Calculation results for crystals that contain nitrogen, band gap and effective electron mass

VASP was used with LDA to calculate the band gap and effective electron mass of 9 crystals that contain nitrogen. The table gives the results. The geometries were not relaxed in these runs. They had been relaxed with PBE before. The column of mean atomic mass is not output of the calculations. It is taken from the formula.

| crystal | structure | band gap (eV) | mean atomic mass (u) | electron mass (mₑ) |
|---|---|---|---|---|
| Ge3N4 | Fd-3m | 1.9 | 39.1 | 0.19 |
| SiGeSnN4 | Cm | 1.2 | 39.4 | 0.20 |
| Zr3N4 | Fd-3m | 0.5 | 47.1 | 0.24 |
| Sc2Ga3InN6 | P3m1 | 0.5 | 41.5 | 0.25 |
| Si3Ge3N8 | C2 | 2.6 | 29.6 | 0.35 |
| ScInN2 | R-3m | 0.9 | 46.9 | 0.39 |
| Hf3Ti3N8 | Imm2 | 0.8 | 56.5 | 0.39 |
| Sc4AlInN6 | C2/m | 0.8 | 33.8 | 0.46 |
| La3Sc2InN6 | P3m1 | 0.5 | 58.8 | 0.53 |

In most pairs of crystals, the one with the higher mean atomic mass has the smaller band gap. Hf3Ti3N8 and Sc2Ga3InN6 break the tendency. With 56.5 u, the mean atomic mass of Hf3Ti3N8 is higher than the 41.5 u of Sc2Ga3InN6. Its band gap, 0.8 eV, is larger than the 0.5 eV of Sc2Ga3InN6. The crystals that contain germanium number 3. They have a mean band gap of 1.9 eV. For the rest it is 0.7 eV.